**Films with (100) faces: density of states near the Fermi level and surface energy**

We now look at 9 films with (100) faces. Their density of states near the Fermi level and surface energy, as given below, come from PBEsol calculations carried out in VASP 6.6.1.

```
crystal,crystal structure,film,DOS within 0.2 eV of the Fermi level (states/eV per atom),surface energy (J/m²)
InCu2Au2Sn(100),I4mm,8.0 Å,0.369,1.02
La5As4P(100),Immm,6.5 Å,0.546,1.31
YAlSi(100),Cmcm,8.0 Å,0.477,1.43
V2Ga5(100),P4/mbm,13.3 Å,0.678,1.83
HfTiSiC(100),Pmn2_1,9.1 Å,0.684,2.34
ZrVP(100),Pnma,9.8 Å,0.696,2.58
CrNi3(100),I4/mmm,5.2 Å,1.508,2.85
Ta2W(100),Fmmm,8.1 Å,0.933,3.33
IrRe3(100),I4/mmm,3.9 Å,1.395,3.82
```

Crystals with a higher surface energy mostly have a higher density of states near the Fermi level as well, although this is a tendency rather than a strict rule. Not every pair follows this. Although YAlSi(100) has a higher surface energy than La5As4P(100) (1.43 J/m² against 1.31 J/m²), its density of states near the Fermi level is lower (0.477 states/eV per atom against 0.546 states/eV per atom). CrNi3(100) has the highest density of states near the Fermi level of the table, 1.508 states/eV per atom. At the other end is InCu2Au2Sn(100), with 0.369 states/eV per atom.